## Computed band gap, effective electron mass and effective hole mass for a set of crystals that contain potassium

The table below lists the band gap, effective electron mass and effective hole mass of 6 crystals that contain potassium, all calculated with LDA in GPAW 26.7.0. All geometries had first been relaxed with PBEsol, a different method from the one used here.

| crystal | structure | band gap (eV) | electron mass (mₑ) | hole mass (mₑ) |
|---|---|---|---|---|
| KLiNb2Se4 | P-3m1 | 0.59 | 0.79 | 0.598 |
| KAlSiO4 | P31c | 4.39 | 0.48 | 1.862 |
| CsKPt4Se6 | R3m | 0.90 | 0.34 | 0.990 |
| K4Ag2BiAs | Amm2 | 0.93 | 0.22 | 1.452 |
| KLiMgTe2 | I-4m2 | 1.94 | 0.19 | 0.661 |
| KLiHgTe2 | I-4m2 | 0.43 | 0.07 | 0.129 |

No other crystal in the table reaches the band gap of KAlSiO4, 4.39 eV, and none falls below that of KLiHgTe2, 0.43 eV. A larger effective hole mass generally goes with a larger band gap here, although individual crystals may not follow it. One pair that goes against it is CsKPt4Se6 and KLiMgTe2. Although CsKPt4Se6 has the larger effective hole mass, 0.990 mₑ compared with 0.661 mₑ, its band gap of 0.90 eV is smaller than the 1.94 eV of KLiMgTe2.